# Table of surface energy, density of states near the Fermi level, work function and mean nearest-neighbour distance for films with (111) faces

Listed below are 16 films with (111) faces with their surface energy, density of states near the Fermi level, work function and mean nearest-neighbour distance, as obtained from r2SCAN calculations in the unnamed code.

| crystal | crystal structure | film | surface energy (J/m²) | DOS within 0.2 eV of the Fermi level (states/eV per atom) | work function (eV) | mean nearest-neighbour distance (Å) |
|---|---|---|---|---|---|---|
| Ir(111) | fcc | 13.3 Å | 2.44 | 1.1 | 5.517 | 2.6882 |
| VIr3(111) | Cu3Au type | 6.6 Å | 2.77 | 0.9 | 5.348 | 2.6135 |
| Rb2SbCl6(111) | Fm-3m | 5.8 Å | 0.08 | 0.4 | 5.274 | 2.7198 |
| CoSi2(111) | fluorite | 18.4 Å | 1.68 | 0.5 | 5.239 | 2.2910 |
| TiPt3(111) | Cu3Au type | 6.8 Å | 1.99 | 0.6 | 5.230 | 2.7019 |
| Pd(111) | fcc | 11.4 Å | 1.51 | 2.1 | 5.223 | 2.7595 |
| VPt3(111) | Cu3Au type | 13.6 Å | 1.92 | 1.0 | 5.182 | 2.6882 |
| TaCo3(111) | Cu3Au type | 4.1 Å | 2.98 | 1.6 | 4.767 | 2.4198 |
| Ti3Au(111) | Cu3Au type | 13.9 Å | 1.98 | 1.5 | 4.335 | 2.8434 |
| TiGa3(111) | Cu3Au type | 11.4 Å | 0.43 | 0.3 | 4.316 | 2.7029 |
| Al(111) | fcc | 16.3 Å | 0.97 | 0.4 | 4.078 | 2.8217 |
| Mo(111) | bcc | 9.9 Å | 3.23 | 0.7 | 4.036 | 2.5759 |
| Sn(111) | fcc | 13.9 Å | 0.25 | 0.5 | 3.960 | 3.2357 |
| V(111) | bcc | 7.7 Å | 2.94 | 1.4 | 3.748 | 2.3816 |
| Th3Na(111) | Cu3Au type | 8.6 Å | 0.91 | 1.8 | 3.501 | 3.4454 |
| La3In(111) | Cu3Au type | 8.8 Å | 0.80 | 1.2 | 3.093 | 3.4090 |

Of all entries, Th3Na(111) has the largest mean nearest-neighbour distance, at 3.4454 Å, and CoSi2(111) the smallest, at 2.2910 Å. A tendency is seen for the mean nearest-neighbour distance to be smaller where the surface energy is higher. One deviation is found for Ir(111) and CoSi2(111). The surface energy is 2.44 J/m² for Ir(111) and 1.68 J/m² for CoSi2(111), while the mean nearest-neighbour distance is 2.6882 Å and 2.2910 Å, so the mean nearest-neighbour distance of Ir(111) is larger despite its higher surface energy. A further exception is found for Ti3Au(111) and TiGa3(111): the surface energy of Ti3Au(111) is higher (1.98 J/m² against 0.43 J/m²), yet its mean nearest-neighbour distance is larger (2.8434 Å against 2.7029 Å).